Crystals that contain strontium, computed elastic constant C13 and elastic constant C44

This table holds elastic constant C13 and elastic constant C44 for 12 crystals that contain strontium, all calculated in the unnamed code at the r2SCAN level.

```
crystal	structure	C13 (GPa)	C44 (GPa)
BaSrAsCl	P4/mmm	8.6	14
SrMgSi	P-6m2	14.5	20
SrWO4	I4_1/amd	38.8	23
SrO2	I4/mmm	41.5	36
Sr3MgO4	P4/mmm	50.5	58
SrCaO2	P4/mmm	53.3	65
SrPdGe3	I4mm	61.0	39
SrMnWO6	P312	62.5	42
Sr2AgSbO6	I4/m	81.3	3
BaSrHfSnO6	P4/nmm	88.5	96
BaSrGe2O6	P4/mmm	119.5	163
SrTiO3	I4/mcm	121.6	84
```

The table shows a tendency for elastic constant C13 to follow elastic constant C44. Crystals with a higher elastic constant C44 mostly have a higher elastic constant C13. An exception: SrO2 has a higher elastic constant C44 than Sr2AgSbO6 (36 GPa, 3 GPa), while its elastic constant C13 of 41.5 GPa is lower than the 81.3 GPa of Sr2AgSbO6. Elastic constant C44 ranges from 3 GPa for Sr2AgSbO6 to 163 GPa for BaSrGe2O6.

Calculations like these say nothing about synthesis. Some of the crystals listed exist only on paper.